The table lists the density, bulk modulus, mean nearest-neighbour distance and elastic constant C44 of 6 elemental crystals, as calculated with revPBE+D3(BJ) in CP2K 2026.2.

| crystal | density (g/cm³) | bulk modulus (GPa) | mean nearest-neighbour distance (Å) | C44 (GPa) |
|---|---|---|---|---|
| Ag (fcc) | 10.8 | 117.7 | 2.8636 | 61 |
| Al (fcc) | 3.0 | 95.3 | 2.7725 | 53 |
| Se (P3_221) | 5.7 | 34.9 | 2.4686 | 51 |
| Cd (hcp) | 8.9 | 56.2 | 2.9464 | 14 |
| Tl (hcp) | 11.5 | 31.4 | 3.4046 | 11 |
| Te (P3_221) | 6.7 | 40.7 | 2.9314 | 58 |

The highest bulk modulus in the table is found for Ag (117.7 GPa), the lowest for Tl (31.4 GPa). The bulk modulus mostly increases along with the elastic constant C44. An exception is Se: its elastic constant C44 is higher than that of Cd (51 GPa against 14 GPa), yet its bulk modulus is lower (34.9 GPa against 56.2 GPa).